### Screening of crystals that contain tin: density of states near the Fermi level, volume per atom and density

The 16 crystals that contain tin considered here were each calculated with SCAN, using VASP, and their density of states near the Fermi level, volume per atom and density are collected in the table.

```json
[
  {"crystal": "Si4Ge2SnC3", "structure": "I-4m2", "DOS within 0.2 eV of the Fermi level (states/eV per atom)": 0.107, "volume per atom (Å³)": 15.22, "density (g/cm³)": 4.5},
  {"crystal": "LiMgAuSn", "structure": "F-43m", "DOS within 0.2 eV of the Fermi level (states/eV per atom)": 0.131, "volume per atom (Å³)": 17.52, "density (g/cm³)": 8.2},
  {"crystal": "Ge5Sn2Pb3", "structure": "I-4m2", "DOS within 0.2 eV of the Fermi level (states/eV per atom)": 0.132, "volume per atom (Å³)": 30.58, "density (g/cm³)": 6.6},
  {"crystal": "Ge5SnPb4", "structure": "I-4m2", "DOS within 0.2 eV of the Fermi level (states/eV per atom)": 0.163, "volume per atom (Å³)": 31.19, "density (g/cm³)": 7.0},
  {"crystal": "Si2Ge3Sn2C", "structure": "R3m", "DOS within 0.2 eV of the Fermi level (states/eV per atom)": 0.172, "volume per atom (Å³)": 22.04, "density (g/cm³)": 4.9},
  {"crystal": "Si3Ge2SnC2", "structure": "Pmm2", "DOS within 0.2 eV of the Fermi level (states/eV per atom)": 0.203, "volume per atom (Å³)": 16.60, "density (g/cm³)": 4.7},
  {"crystal": "SrMg2InSn", "structure": "I4mm", "DOS within 0.2 eV of the Fermi level (states/eV per atom)": 0.249, "volume per atom (Å³)": 27.51, "density (g/cm³)": 4.5},
  {"crystal": "InAg5Sn2", "structure": "Pmm2", "DOS within 0.2 eV of the Fermi level (states/eV per atom)": 0.255, "volume per atom (Å³)": 19.73, "density (g/cm³)": 9.4},
  {"crystal": "InAgSn", "structure": "half-Heusler", "DOS within 0.2 eV of the Fermi level (states/eV per atom)": 0.276, "volume per atom (Å³)": 25.67, "density (g/cm³)": 7.4},
  {"crystal": "CuSn", "structure": "NiAs type", "DOS within 0.2 eV of the Fermi level (states/eV per atom)": 0.294, "volume per atom (Å³)": 18.30, "density (g/cm³)": 8.3},
  {"crystal": "Ti4InSnC2", "structure": "P-6m2", "DOS within 0.2 eV of the Fermi level (states/eV per atom)": 0.349, "volume per atom (Å³)": 14.81, "density (g/cm³)": 6.3},
  {"crystal": "CuSn4", "structure": "Ccce", "DOS within 0.2 eV of the Fermi level (states/eV per atom)": 0.393, "volume per atom (Å³)": 23.79, "density (g/cm³)": 7.5},
  {"crystal": "NiAuSnSb", "structure": "P3m1", "DOS within 0.2 eV of the Fermi level (states/eV per atom)": 0.394, "volume per atom (Å³)": 19.42, "density (g/cm³)": 10.6},
  {"crystal": "AuSn4", "structure": "Ccce", "DOS within 0.2 eV of the Fermi level (states/eV per atom)": 0.401, "volume per atom (Å³)": 25.22, "density (g/cm³)": 8.8},
  {"crystal": "PdSn", "structure": "NiAs type", "DOS within 0.2 eV of the Fermi level (states/eV per atom)": 0.445, "volume per atom (Å³)": 19.91, "density (g/cm³)": 9.4},
  {"crystal": "Ta3GeSn2", "structure": "P3m1", "DOS within 0.2 eV of the Fermi level (states/eV per atom)": 0.683, "volume per atom (Å³)": 22.27, "density (g/cm³)": 10.6}
]
```

Among the crystals in the table, Ta3GeSn2 has the highest density of states near the Fermi level, at 0.683 states/eV per atom, and Si4Ge2SnC3 has the lowest density of states near the Fermi level, at 0.107 states/eV per atom. For most pairs of crystals in the table, the one with the higher density of states near the Fermi level also has the higher density. One departure from the trend concerns SrMg2InSn and LiMgAuSn. With 0.249 states/eV per atom against 0.131 states/eV per atom, SrMg2InSn has the higher density of states near the Fermi level, but its density (4.5 g/cm³) is lower than that of LiMgAuSn (8.2 g/cm³). Averaged over the 3 crystals that contain silicon, the density of states near the Fermi level is 0.161 states/eV per atom. The remaining crystals average 0.320 states/eV per atom. For CuSn4 the density of states near the Fermi level is 0.393 states/eV per atom, for NiAuSnSb it is 0.394 states/eV per atom, practically the same. Their density, however, is 7.5 g/cm³ and 10.6 g/cm³ respectively.